Computed maximum zone-centre phonon frequency without LO shift, lattice parameter a and shear modulus of crystals of space group I-43d

This entry records maximum zone-centre phonon frequency without LO shift, lattice parameter a and shear modulus of 6 crystals of space group I-43d. The values were calculated with MACE-MPA-0, using MACE.

<table>
<tr><th>crystal</th><th>max. phonon at Γ, no LO shift (cm⁻¹)</th><th>a (Å)</th><th>shear modulus (GPa)</th></tr>
<tr><td>Si3N4</td><td>918.6</td><td>6.487</td><td>152.77</td></tr>
<tr><td>In4Si3O12</td><td>963.1</td><td>9.960</td><td>33.68</td></tr>
<tr><td>La3Au3As4</td><td>174.3</td><td>9.904</td><td>24.42</td></tr>
<tr><td>Ge3N4</td><td>782.9</td><td>6.910</td><td>90.08</td></tr>
<tr><td>La3Pd3As4</td><td>160.3</td><td>9.706</td><td>15.86</td></tr>
<tr><td>Sn3N4</td><td>655.3</td><td>7.570</td><td>39.65</td></tr>
</table>

The highest shear modulus was found for Si3N4, at 152.77 GPa. The lowest shear modulus was that of La3Pd3As4, at 15.86 GPa. On the whole, a larger lattice parameter a went with a lower shear modulus in this table.

In4Si3O12 and La3Pd3As4 did not fit the tendency. In4Si3O12 had the larger lattice parameter a, 9.960 Å against 9.706 Å, and still the higher shear modulus, 33.68 GPa against 15.86 GPa. Down the group (Si3N4 152.77 GPa, Ge3N4 90.08 GPa, Sn3N4 39.65 GPa), the shear modulus went down step by step.